### Table of density of states near the Fermi level, distance to the site's neighbours and change in volume per atom for point defects in crystals that contain germanium

For this part of the report, 10 point defects in crystals that contain germanium were calculated with LDA in GPAW, and their density of states near the Fermi level, distance to the site's neighbours and change in volume per atom are given in the table.

| crystal | crystal structure | defect | DOS within 0.4 eV of the Fermi level (states/eV per atom) | mean distance to neighbours (Å) | change in volume (%) |
|---|---|---|---|---|---|
| Si4GeSn3 | P2 | 25% Bi | 0.20 | 2.767 | 9.44 |
| Si2GeSn | P3m1 | 12.5% Bi | 0.14 | 2.662 | 0.79 |
| Ge3Sn | Pmn2_1 | 4.17% B | 0.10 | 2.119 | -3.36 |
| Ge | Ia-3 | C-doped, cell of 32 atoms | 0.22 | 2.042 | -3.64 |
| SrPd2Ge2 | I4/mmm | 25% As | 0.52 | 2.531 | -0.10 |
| Si6Ge5C | Cm | Ga-doped, cell of 36 atoms | 0.12 | 2.370 | 0.14 |
| Si3Ge2C | I-4m2 | 10% Sb | 0.17 | 2.486 | 1.60 |
| TiGe2 | Fddd | 25% Hf | 0.35 | 2.796 | 3.04 |
| TaMoSi3Ge | P4mm | 16.7% Zn | 0.39 | 2.647 | 1.05 |
| Sc4Co7Ge6 | Im-3m | 16.7% Si | 0.59 | 2.332 | -0.80 |

Of all the crystals in the table, TiGe2 with 25% Hf had the largest distance to the site's neighbours (2.796 Å), and C-doped Ge had the smallest distance to the site's neighbours (2.042 Å). I found that a larger change in volume per atom usually went together with a larger distance to the site's neighbours. This did not hold for Si3Ge2C with 10% Sb and Si2GeSn with 12.5% Bi. The change in volume per atom of Si3Ge2C with 10% Sb was larger, 1.60 % against 0.79 %, yet its distance to the site's neighbours was smaller, 2.486 Å against 2.662 Å.